# Overview of the calculated outward shift of the neighbours and maximum shift of a host atom of point defects in crystals that contain gallium

The table reports outward shift of the neighbours and maximum shift of a host atom for 12 point defects in crystals that contain gallium. These values were not measured but calculated, with r2SCAN in the unnamed plane-wave code.

| crystal | crystal structure | defect | mean outward shift of neighbours (Å) | max. shift of a host atom (Å) |
|---|---|---|---|---|
| Ga3In3SbAs5 | P3m1 | Ga vacancy (site 2 of 3), cell of 35 atoms | −0.51 | 2.163 |
| GaIn5Se6 | – | In vacancy (site 4 of 5), sheet, cell of 35 atoms | −0.64 | 0.992 |
| Ga4In2Sb5As | Pm | Sb vacancy (site 2 of 5), cell of 23 atoms | −0.12 | 0.545 |
| GaInO3 | R-3 | O vacancy, cell of 39 atoms | −0.05 | 0.454 |
| GaIn2As3 | Imm2 | In vacancy, cell of 29 atoms | −0.22 | 0.344 |
| Al3Ga2Sb3P2 | R3m | Ga vacancy (site 1 of 2), cell of 39 atoms | −0.21 | 0.297 |
| Ga3InO6 | Cm | O vacancy (site 1 of 6), cell of 29 atoms | −0.06 | 0.234 |
| AlGa2In3P6 | P31m | P-on-Ga antisite, cell of 36 atoms | 0.04 | 0.162 |
| GaNi7P2 | I4/mmm | P vacancy, cell of 49 atoms | −0.05 | 0.083 |
| LuAl2GaO6 | R3 | Al-on-Ga antisite, cell of 40 atoms | −0.05 | 0.069 |
| Ga5As4P | Cm | P-on-As antisite (site 2 of 4), cell of 30 atoms | −0.06 | 0.066 |
| Mg2Al3GaO8 | R-3m | Ga-on-Mg antisite, cell of 28 atoms | 0.03 | 0.050 |

Across the table, a larger maximum shift of a host atom mostly coincides with a smaller outward shift of the neighbours. The tendency does not hold for the P-on-Ga antisite in AlGa2In3P6 and the P-on-As antisite in Ga5As4P. With a maximum shift of a host atom of 0.162 Å, the P-on-Ga antisite in AlGa2In3P6 exceeds the P-on-As antisite in Ga5As4P (0.066 Å), but its outward shift of the neighbours, 0.04 Å, is larger than that of the P-on-As antisite in Ga5As4P, −0.06 Å. Values of the maximum shift of a host atom range from 0.050 Å for the Ga-on-Mg antisite in Mg2Al3GaO8 to 2.163 Å for the Ga vacancy in Ga3In3SbAs5.